For this exercise we take 7 crystals that contain chlorine and tabulate their birefringence, elastic constant C44 and electronic permittivity, values that were calculated with r2SCAN using the unnamed code. Note that the column for the mean atomic mass comes from the formula alone and not from the calculations.

```
crystal   structure  birefringence, extraordinary less ordinary index  C44 (GPa)  mean atomic mass (u)  electronic relative permittivity
KClO3           R3m                                           -0.1179       15.4                    25                             2.370
K2Na3Cl5     I4/mmm                                           -0.0066        9.0                    32                             2.333
KCl       rock salt                                            0.0000        6.5                    37                             2.248
Rb2SnCl6      Fm-3m                                            0.0000        9.8                    56                             2.737
LaClO        P4/nmm                                           -0.0590       32.9                    63                             4.038
K4I3Cl        Im-3m                                            0.0000        4.4                    72                             2.913
TlCl      rock salt                                            0.0000        2.7                   120                             4.046
```

The elastic constant C44 ranges from 2.7 GPa for TlCl up to 32.9 GPa for LaClO. As a rule, though not without exceptions, a higher birefringence goes together with a lower elastic constant C44 in this table. Rb2SnCl6 and K2Na3Cl5 go against this tendency. Rb2SnCl6 has the higher birefringence (0.0000 against -0.0066), yet its elastic constant C44 is higher: 9.8 GPa against 9.0 GPa.